Computed surface energy and mean nearest-neighbour distance: films with (010) faces

Rigid-ion Morse calculations in LAMMPS 22 Jul 2025 give the surface energy and mean nearest-neighbour distance shown below for 18 films with (010) faces.

```
crystal         crystal structure    film  surface energy (J/m²)  mean nearest-neighbour distance (Å)
ZrO2(010)                  P2_1/c  10.4 Å                  3.875                               2.0686
CaAl2O4(010)               P2_1/m   9.4 Å                  1.599                               1.9167
Sc2TiSiO7(010)                 Cm  13.0 Å                  1.512                               1.7537
BaSr4O5(010)                 Immm  10.4 Å                  0.565                               2.5820
GeSnO4(010)                P2_1/c   4.9 Å                  1.993                               1.8005
MgZn2O3(010)                 Imm2   4.9 Å                  1.290                               1.9133
SnSiO4(010)                  Cmmm   9.8 Å                  2.019                               1.8338
Zn2SnO4(010)                 Pbam   4.9 Å                  0.911                               1.9180
SnO2(010)                    Pbca   9.7 Å                  2.311                               1.9792
MgZnO2(010)                  C2/m   6.0 Å                  1.958                               2.0093
TiGeO4(010)                  Cmmm  16.1 Å                  1.736                               1.8767
MgZn3O4(010)                 Amm2   3.9 Å                  3.048                               1.9000
Zn2SiO4(010)                 Pbam   4.7 Å                  1.730                               1.8264
Mg2ZnO3(010)                 C2/m  13.6 Å                  1.989                               2.0621
Mg3Zn2O5(010)                Immm   8.5 Å                  1.067                               2.0953
TiO2(010)                    Pbca  13.9 Å                  2.011                               1.8694
GeO2(010)                    Pbcn  10.8 Å                  1.712                               1.7984
Li5AlO4(010)                 Pmmn  12.8 Å                  1.024                               1.8350
```

In this set, the surface energy does not follow the mean nearest-neighbour distance in any clear way. Of all entries, BaSr4O5(010) has the largest mean nearest-neighbour distance, at 2.5820 Å, and Sc2TiSiO7(010) the smallest, at 1.7537 Å. The mean nearest-neighbour distance of Zn2SnO4(010) (1.9180 Å) is close to that of MgZn3O4(010) (1.9000 Å), while the surface energies differ clearly (0.911 J/m² and 3.048 J/m²).